### Calculated ionisation energy, electron affinity and minimum direct gap of films with (11-20) faces

I have now computed ionisation energy, electron affinity and minimum direct gap for 17 films with (11-20) faces with r2SCAN+rVV10, running VASP, and the results are collected in the following table. I did not relax the structures in this step. They come from an earlier relaxation with PBE.

| crystal | crystal structure | film | ionisation energy (eV) | electron affinity (eV) | minimum direct gap (eV) |
|---|---|---|---|---|---|
| Zr2Rh2BiSb(11-20) | R3m | 9.0 Å | 4.13 | 3.838 | 0.293 |
| MgZrN2(11-20) | R-3m | 9.7 Å | 4.09 | 2.393 | 1.808 |
| InSb(11-20) | wurtzite | 11.7 Å | 4.92 | 3.986 | 0.946 |
| Ga2SbP(11-20) | – | 8 Å, Sb at the surface | 5.22 | 3.737 | 1.631 |
| Mg2BeCd2Te5(11-20) | R3m | 6.8 Å | 5.75 | 3.556 | 2.218 |
| Ca3Se2S(11-20) | P-6m2 | 10.2 Å | 4.85 | 2.326 | 2.674 |
| AlGaAsN(11-20) | R3m | 5.4 Å | 5.27 | 4.761 | 0.856 |
| AlGa2N3(11-20) | P3m1 | 4.8 Å | 5.66 | 4.090 | 1.647 |
| Ga5Sb3As2(11-20) | R3m | 8.5 Å | 4.93 | 3.998 | 1.149 |
| Al5Ga3In2N10(11-20) | – | 8 Å, In at the surface | 5.36 | 3.804 | 1.648 |
| Cd2SeS(11-20) | R3m | 8.6 Å | 6.15 | 4.283 | 1.865 |
| GaAlN2(11-20) | P3m1 | 9.5 Å | 6.07 | 3.459 | 2.607 |
| Zn4TeSe2S(11-20) | P3m1 | 4.1 Å | 6.22 | 3.028 | 3.191 |
| Al4InAs2P3(11-20) | R3m | 4.0 Å | 6.02 | 3.659 | 2.485 |
| MgZnTe2(11-20) | P3m1 | 11.2 Å | 5.80 | 3.267 | 2.538 |
| Al3GaSb3As(11-20) | R3m | 4.3 Å | 5.41 | 3.691 | 1.774 |
| GaAlSb2(11-20) | P3m1 | 8.8 Å | 5.15 | 3.993 | 1.547 |

Of the crystals in the table, Zn4TeSe2S(11-20) has the largest minimum direct gap (3.191 eV) and Zr2Rh2BiSb(11-20) the smallest minimum direct gap (0.293 eV). I see a general tendency for a larger electron affinity to go with a smaller minimum direct gap.

The trend does not hold for Cd2SeS(11-20) and Zr2Rh2BiSb(11-20). Although the electron affinity of Cd2SeS(11-20) is larger (4.283 eV compared with 3.838 eV), its minimum direct gap of 1.865 eV is larger than the 0.293 eV of Zr2Rh2BiSb(11-20). I compared Zr2Rh2BiSb(11-20) and Al5Ga3In2N10(11-20), whose electron affinity is almost the same at 3.838 eV and 3.804 eV. Their minimum direct gap, however, is clearly different, 0.293 eV for the first and 1.648 eV for the second. The mean minimum direct gap differs between the two groups, at 2.649 eV for the 3 crystals that contain tellurium and 1.638 eV for all others.